This table gives 12 point defects in crystals that contain germanium with their maximum atomic spin moment, maximum gap near the Fermi level and substitution energy, calculated in the unnamed code with PBEsol.

| crystal | crystal structure | defect | max. spin moment of an atom (μB) | max. gap near the Fermi level (eV) | substitution energy (eV) |
|---|---|---|---|---|---|
| Mg2HfGeO6 | R3 | Bi-doped, cell of 40 atoms | 0.2 | 2.213 | 7.82 |
| SiGeO4 | C222_1 | N-doped, cell of 24 atoms | 0.5 | 2.829 | 5.01 |
| Ca2GeO4 | P2_1/c | Cl-doped, cell of 28 atoms | 0.1 | 1.867 | 3.56 |
| Mg2GeO4 | spinel | Bi-doped, cell of 56 atoms | 0.2 | 1.649 | 3.24 |
| SiGe5N8 | Pm | C-doped, cell of 28 atoms | 0.4 | 0.981 | 2.80 |
| Ge2SnO6 | C2 | Bi-doped, cell of 36 atoms | 0.2 | 1.395 | 2.27 |
| GeO2 | Pbcn | B-doped, cell of 24 atoms | 0.3 | 1.769 | 2.08 |
| BaGeB2O6 | R-3 | Ga-doped, cell of 70 atoms | 0.0 | 4.219 | 1.67 |
| GeAsSe | – | In-doped, sheet, cell of 24 atoms | 0.1 | 1.692 | 0.73 |
| K2Ag2SiGeO6 | C2 | Ni-doped, cell of 36 atoms | 0.8 | 0.379 | 0.71 |
| Si3Ge3N8 | Cc | O-doped, cell of 28 atoms | 0.1 | 1.728 | −0.47 |
| SrTiGeO5 | P2_1/c | V-doped, cell of 32 atoms | 0.4 | 2.776 | −1.62 |

Substitution energy and maximum gap near the Fermi level are not clearly related here. Of all entries, Bi-doped Mg2HfGeO6 has the highest substitution energy, 7.82 eV, and V-doped SrTiGeO5 the lowest substitution energy, −1.62 eV. Each defect is neutral, and its energy is for atoms exchanged with the pure elements.